We calculated the band gaps of 9 crystals of space group P4/mmm that contain lead with PBEsol in PySCF and give the results in the table. The column for mean atomic mass is taken from the formula alone.

| crystal | band gap (eV) | mean atomic mass (u) |
|---|---|---|
| BaZr2PbO6 | 3.341 | 62.3 |
| Sr2HfPbO6 | 1.905 | 65.7 |
| TiSnPb2O6 | 1.744 | 67.7 |
| ZrTiPb2O6 | 1.590 | 64.9 |
| Ba2HfPbO6 | 1.500 | 75.6 |
| CaSn2PbO6 | 1.424 | 58.1 |
| EuPb3 | 0.000 | 193.4 |
| Ge2Pb2TeSe2S | 0.000 | 109.7 |
| Pb2TeS | 0.000 | 143.5 |

- Split by whether they contain oxygen, the crystals give mean band gaps of 1.917 eV (the 6 that do) and 0.000 eV (the rest).
- The mean atomic mass and the band gap tend to run against each other. A higher mean atomic mass usually comes with a smaller band gap.
- This does not hold for Sr2HfPbO6 against CaSn2PbO6. With 65.7 u its mean atomic mass is higher than the 58.1 u of CaSn2PbO6, but its band gap is larger: 1.905 eV compared with 1.424 eV.